### Band gap and surface energy computed for films that contain rubidium

For this table I ran VASP with LDA on 9 films that contain rubidium and took their band gap and surface energy from the output.

```
crystal           crystal structure    film  band gap (eV)  surface energy (J/m²)
RbC8(10-10)                  P6/mmm  12.8 Å          0.000                  3.022
Rb2PdTe2(100)                  Immm   6.0 Å          0.000                  0.633
RbKRe4As4(010)                 C2/m   5.9 Å          0.000                  1.578
RbFeMo2O8(10-10)              P-3m1   9.7 Å          0.550                  1.806
RbLiO(11-20)               P6_3/mmc   3.4 Å          0.956                  0.350
RbBr(110)                 CsCl type  16.8 Å          3.721                  0.235
RbGaF4(100)                   I-4m2   7.4 Å          5.028                  0.128
RbF(001)                  rock salt  16.4 Å          5.187                  0.232
RbLaF4(11-20)                  R-3m   4.2 Å          6.066                  0.448
```

I see a general trend: a higher surface energy usually comes with a smaller band gap. One case that goes against this is RbFeMo2O8(10-10) and Rb2PdTe2(100): RbFeMo2O8(10-10) has the higher surface energy of the two (1.806 J/m² against 0.633 J/m²), yet its band gap of 0.550 eV is larger than the 0.000 eV of Rb2PdTe2(100).

I averaged the surface energy separately: 0.269 J/m² for the 3 crystals that contain fluorine, and 1.271 J/m² for the rest. Of all the crystals here, RbC8(10-10) has the highest surface energy, 3.022 J/m², and RbGaF4(100) the lowest surface energy, 0.128 J/m².